We ran PBEsol calculations in Quantum ESPRESSO 7.5 for 8 point defects in crystals that contain silicon. The table shows the resulting defect formation energy and gap between filled and empty levels.

```
crystal     crystal structure                                                                            defect  defect formation energy (eV)  gap between filled and empty levels (eV)
Al2SiO5                   P-1                                        Al vacancy (site 3 of 4), cell of 31 atoms                        12.902                                     0.000
SiGe3N4O2                  P1                                        Ge vacancy (site 1 of 3), cell of 29 atoms                        10.278                                     0.343
Si3N4                   I-43d                                                Si-on-N antisite, cell of 28 atoms                         5.740                                     0.230
Ti2Pt2SiGe                R3m                                                      Si vacancy, cell of 23 atoms                         4.302                                     0.000
SnSiO4                   Cmmm  O vacancy (3-fold site), −1% biaxial strain in the (001) plane, cell of 23 atoms                         3.918                                     2.351
Si7Ge                   P-43m                                                 Si interstitial, cell of 33 atoms                         3.366                                     0.000
WMo2Si6                  C222                                                W-on-Mo antisite, cell of 36 atoms                         0.594                                     0.000
Si3Ge3N8                   R3                                               Si-on-Ge antisite, cell of 28 atoms                        -2.476                                     3.063
```

Knowing the gap between filled and empty levels of a crystal in this table does not help you guess its defect formation energy. We treat neutral defects only. The energies assume exchange of atoms with the pure elements.